**Mean nearest-neighbour distance, work function and surface energy for a set of films with (100) faces that contain silicon: calculated values**

The following table contains 9 films with (100) faces that contain silicon. For each, the mean nearest-neighbour distance, work function and surface energy were computed with LDA in the unnamed plane-wave code.

| crystal | crystal structure | film | mean nearest-neighbour distance (Å) | work function (eV) | surface energy (J/m²) |
|---|---|---|---|---|---|
| TiTaSi2(100) | Cmmm | 10.5 Å | 2.538 | 4.3 | 2.3 |
| ThPd2Si2(100) | I4/mmm | 6.3 Å | 2.518 | 4.3 | 1.9 |
| WMoSi4(100) | Cmmm | 9.0 Å | 2.511 | 4.5 | 2.6 |
| YIr2Si2(100) | I4/mmm | 8.0 Å | 2.471 | 4.7 | 2.4 |
| Si2Pb3C(100) | I-4m2 | 4.1 Å | 2.399 | 4.7 | 0.7 |
| Ni2SiGe(100) | P2_1 | 9.1 Å | 2.305 | 4.9 | 0.8 |
| TiCoNiSi6(100) | I4mm | 7.2 Å | 2.311 | 4.9 | 1.8 |
| NiPtSiGe(100) | P2_1 | 10.8 Å | 2.322 | 5.0 | 2.0 |
| Si2Ge3C(100) | Imm2 | 5.5 Å | 2.044 | 5.1 | 1.3 |

A larger mean nearest-neighbour distance mostly goes together with a smaller work function in this table. The tendency does not hold for NiPtSiGe(100) and Ni2SiGe(100): with 2.322 Å the mean nearest-neighbour distance of NiPtSiGe(100) is larger than the 2.305 Å of Ni2SiGe(100), while the work function of NiPtSiGe(100), 5.0 eV, is larger than that of Ni2SiGe(100), 4.9 eV. The 3 crystals that contain germanium have a mean work function of 5.0 eV, compared with 4.6 eV for the remaining ones.